The following table covers 16 films that contain indium. The electron affinity and band gap given there were calculated in SIESTA with PBE.

```
crystal               crystal structure                     film  electron affinity (eV)  band gap (eV)
AlGaInAs3(100)                     Imm2                    6.2 Å                    4.58            0.3
GaInN2(010)                          Cm                    6.8 Å                    4.48            0.9
Ga5In10As11N4(11-20)                  –   11 Å, N at the surface                    4.42            0.2
GaInSbP(11-20)                     P3m1                    6.4 Å                    4.41            0.4
Ga3In2As5(11-20)                    R3m                    6.3 Å                    4.40            0.5
InCuSeS(11-20)                      R3m                    8.0 Å                    4.35            0.5
ScInCdO4(11-20)                     R3m                    8.7 Å                    3.94            1.4
InAlN2(010)                      Pmc2_1                   17.4 Å                    3.94            1.0
GaInSb2(11-20)                      R3m                    9.1 Å                    3.75            0.7
Ga2In3As2P3(010)                     Cm                    8.3 Å                    3.73            1.3
Ga3InO6(0001)                         –   9 Å, In at the surface                    3.57            1.8
YInP2(11-20)                       R-3m                    4.0 Å                    3.55            1.1
In3SbP2(11-20)                     P3m1                    4.4 Å                    3.49            1.6
AlGaIn3Sb3N2(010)                    Cm                    4.0 Å                    3.48            1.5
LaYSc2In2N6(110)                      –  10 Å, La at the surface                    2.16            0.5
Cs2ScInF6(110)                    Fm-3m                   10.0 Å                    1.87            3.2
```

At 4.58 eV, the electron affinity of AlGaInAs3(100) is the largest in the table. That of Cs2ScInF6(110), at 1.87 eV, is the smallest. The electron affinity and the band gap tend to move in opposite directions: crystals with a larger electron affinity mostly show a smaller band gap. This does not hold for ScInCdO4(11-20) and LaYSc2In2N6(110). The electron affinity of ScInCdO4(11-20) is larger, at 3.94 eV against 2.16 eV, but its band gap is larger, at 1.4 eV against 0.5 eV. The mean electron affinity is 2.66 eV for the 3 crystals that contain scandium, against 4.01 eV for the rest.